### Density and volume per atom for a set of crystals that contain nickel

For 13 crystals that contain nickel, the following table gives the density and volume per atom as calculated with PET-MAD-S 1.6 in UPET.

```
crystal,structure,density (g/cm³),volume per atom (Å³)
NiPtSiGe,Pm,10.341,14.23
NiPdGe2,Pmc2_1,8.753,14.72
Ni6Cu2PdSn3,P-3m1,9.824,13.27
NiCuO2,I4_122,6.303,10.16
Hf3Ni2Si3,Cmcm,10.194,15.01
CoNi2Si6,P-3m1,5.010,12.70
In2Ni3Cu3Sb2,Pmm2,8.627,16.17
Co2NiSiGe,P3m1,7.627,12.07
AlNiCu2,F-43m,7.601,11.62
VNi2,Immm,8.404,11.09
NiCuRu,Imm2,10.398,11.89
Y2Ni2SiTe,R3m,6.264,19.92
Ni3S2,R32,6.070,13.14
```

In this table, the volume per atom does not follow the density in any clear way. The density of a crystal equals its mean atomic mass divided by its volume per atom. With mass in u and volume in Å³, multiplying this ratio by 1.6605 gives the density in g/cm³. The density is highest for NiCuRu, at 10.398 g/cm³, and lowest for CoNi2Si6, at 5.010 g/cm³.